For 14 crystals of three elements, the table reports volume per atom and formation energy as obtained from calculations with r2SCAN. These calculations were carried out in VASP 6.6.1.

```
crystal    structure  volume per atom (Å³)  formation energy (eV/atom)
Mg8SiGe3       Pm-3m                21.385                       −0.31
Mn3GaCo4    I4_1/amd                11.434                       −0.20
ZrHf3N4         C2/m                11.631                       −1.99
Mg4SiGe       P4/nmm                21.245                       −0.28
Ag3PO4           R3c                13.648                       −1.26
Pt2MoSi3      Pmc2_1                14.735                       −0.65
MgSiSb2          R3m                30.863                        0.03
Ca3P2O8         R-3m                11.405                       −3.17
Ta2Nb3P5        R-3m                16.160                       −0.61
RhIrW6          Pm-3                15.554                        0.04
V10Si3Sn3      P-62m                14.953                       −0.15
Pt3IrSi4          Cm                14.828                       −0.74
Si3Ge2Sn5        R3m                27.848                        0.12
K3Au3Bi2       P-6m2                30.079                       −0.09
```

The data show a tendency for the volume per atom and the formation energy to move together. A crystal with a larger volume per atom mostly has a higher formation energy. The trend does not hold for Pt3IrSi4 relative to Mn3GaCo4. The volume per atom is larger for Pt3IrSi4 (14.828 Å³) than for Mn3GaCo4 (11.434 Å³). The formation energy of Pt3IrSi4 (−0.74 eV/atom) is nonetheless lower than that of Mn3GaCo4 (−0.20 eV/atom). The volume per atom is almost identical for Mn3GaCo4 (11.434 Å³) and Ca3P2O8 (11.405 Å³). The formation energy, by contrast, is −0.20 eV/atom for Mn3GaCo4 and −3.17 eV/atom for Ca3P2O8.